HSE06 calculations in the unnamed plane-wave code gave the band gaps listed here for 9 crystals that contain titanium. The structures were relaxed beforehand with PBE, a different method. Unlike the other columns, the mean atomic mass is taken from the formula.

```
crystal	structure	mean atomic mass (u)	band gap (eV)
LaTiAl2O6	R32	33.67	0.000
BaSrHfTiO6	Pmm2	54.73	4.059
Ti3GeO8	P2/m	28.69	3.142
NaLuTi2O6	Amm2	38.97	4.024
TiCoSb	half-Heusler	76.19	1.371
TiMoN2	P4/mmm	42.96	0.000
CaTiSO2	P3m1	30.40	2.408
TiGe3O8	Immm	32.81	3.427
TiIn3O6	R3	48.83	0.000
```

There is no clear link between mean atomic mass and band gap here.